This table collects 13 crystals of space group P4/mmm that contain oxygen. Their minimum direct gaps were calculated with GPAW at the PBE level. We started from structures that had been relaxed with PBEsol. Keep in mind that the mean atomic mass comes from the chemical formula, not from the calculations.

```
crystal    mean atomic mass (u)  minimum direct gap (eV)
ScNbSn2O6                  47.1                     1.07
Y2MgGeO6                   37.1                     2.98
HfTiO4                     48.4                     1.46
CaSn2PbO6                  58.1                     2.65
BaSn2PbO6                  67.8                     1.94
Sr2HfSnO6                  56.8                     3.15
Ba2ZrHfO6                  64.0                     3.52
Sr2ZrHfO6                  54.1                     3.78
Ba2ScTaO6                  59.7                     1.25
MgSn2PbO6                  56.5                     2.74
SrSn2PbO6                  62.8                     2.40
TiSiPb2O6                  58.6                     0.96
BaCaHf2O6                  63.0                     3.93
```

At the upper end of the minimum direct gap range is BaCaHf2O6, with 3.93 eV. At the lower end is TiSiPb2O6, with 0.96 eV. The mean atomic mass does not follow the minimum direct gap in any obvious pattern within this set.

Of the crystals in the table, 5 contain hafnium. Their mean minimum direct gap is 3.17 eV, while the rest average 2.00 eV. The minimum direct gap decreases step by step through MgSn2PbO6 2.74 eV, CaSn2PbO6 2.65 eV, SrSn2PbO6 2.40 eV, BaSn2PbO6 1.94 eV, a series in which only one element changes, down a single group.